None of the values in this table are measured. The mean nearest-neighbour distance, density and band gap of these 7 crystals that contain fluorine come from PBEsol calculations carried out in VASP 6.6.1. Unlike the other columns, the mean atomic mass needs no calculation, since the formula alone fixes it.

```
crystal          structure  mean nearest-neighbour distance (Å)  density (g/cm³)  band gap (eV)  mean atomic mass (u)
Na4ClF3              Pm-3m                                2.489              2.5           5.50                    23
K2YTe2F               Cmmm                                2.808              4.0           0.92                    74
BiHF2               P4/mmm                                2.199              4.7           0.00                    62
SrF2                 P-62m                                2.483              4.8           6.77                    42
SnF2            P2_12_12_1                                2.126              5.1           3.16                    52
CsCdF3    cubic perovskite                                2.421              5.6           3.19                    60
EuZrS2F2              P4mm                                2.486              6.2           0.00                    58
```

As a rule, the crystals with a higher mean atomic mass have a smaller band gap, though the rule is not strict. K2YTe2F and EuZrS2F2 run against this: K2YTe2F has the higher mean atomic mass (74 u against 58 u), yet its band gap is larger (0.92 eV against 0.00 eV).